Table of volume per atom, density and band gap: crystals of space group P-6m2 that contain germanium

VASP 6.6.1 calculations with LAK gave the volume per atom, density and band gap of the 8 crystals of space group P-6m2 that contain germanium set out in the table. The mean atomic mass given in the table is simply taken from the formula of each crystal.

```
crystal    volume per atom (Å³)  mean atomic mass (u)  density (g/cm³)  band gap (eV)
KGeAsCl2                 29.257                 51.51             2.92           0.00
In2CdGeO6                13.511                 51.07             6.28           0.00
SiGe                     22.154                 50.36             3.77           0.87
KBaGeO3F                 21.531                 45.15             3.48           3.07
KCdGeO3F                 17.570                 41.59             3.93           1.44
Ti4AlGeC2                13.889                 39.39             4.71           0.00
KSrGeO3F                 19.332                 38.05             3.27           3.00
SiGeO4                   19.050                 27.45             2.39           4.74
```

Taking only the 5 crystals that contain oxygen gives a mean band gap of 2.45 eV. The rest of the table gives 0.29 eV. Taken across the table, the crystals with the higher mean atomic mass mostly show the smaller band gap. Compare SiGe and Ti4AlGeC2. Although SiGe has the higher mean atomic mass (50.36 u, with 39.39 u for Ti4AlGeC2), its band gap is larger, at 0.87 eV against 0.00 eV.